# Crystals of two elements: minimum direct gap and effective electron mass

For each of 10 crystals of two elements, the table shows the minimum direct gap and effective electron mass. These figures were computed with mBJ, using VASP 6.6.1. Before these calculations, the structures had been relaxed with PBEsol.

```
crystal          minimum direct gap (eV)  electron mass (mₑ)
InF3 (R-3c)                         7.88               0.661
ZrO2 (P4_2/nmc)                     5.10               0.975
SiO2 (P3_121)                       8.60               0.569
Ge3N4 (P31c)                        3.76               0.307
Ta2O5 (Pmmn)                        4.07               0.557
SiO2 (P4_32_12)                     8.70               0.625
SnO2 (I-42d)                        4.49               0.674
AlN (wurtzite)                      5.35               0.337
HfO2 (P4_2/nmc)                     6.47               0.969
SiO2 (I-42d)                        9.05               0.654
```

Among these crystals, ZrO2 has the largest effective electron mass (0.975 mₑ) and Ge3N4 the smallest effective electron mass (0.307 mₑ). No clear trend links the effective electron masses to the minimum direct gaps in these data.